The table lists the band gap and volume per atom of 9 crystals of four elements, calculated with PBEsol in the unnamed plane-wave code.

| crystal | structure | band gap (eV) | volume per atom (Å³) |
|---|---|---|---|
| Cs3TlSn2Cl12 | P-4m2 | 2.5 | 29.782 |
| SrAlGaSe4 | P4/nbm | 1.7 | 25.963 |
| GaIn2AsP2 | Cc | 0.5 | 24.322 |
| Na2AlGaS4 | I-4 | 3.0 | 22.360 |
| Al12NiAgRh2 | I4/mmm | 0.0 | 14.986 |
| NiRu3SiGe | Pmn2_1 | 0.0 | 12.718 |
| GaCu4AsO8 | I-4m2 | 0.0 | 10.973 |
| ZrTiCN | R3m | 0.0 | 10.953 |
| TaNbGa2O8 | P2 | 3.2 | 10.600 |

Comparing volume per atom with band gap across the table reveals no clear pattern.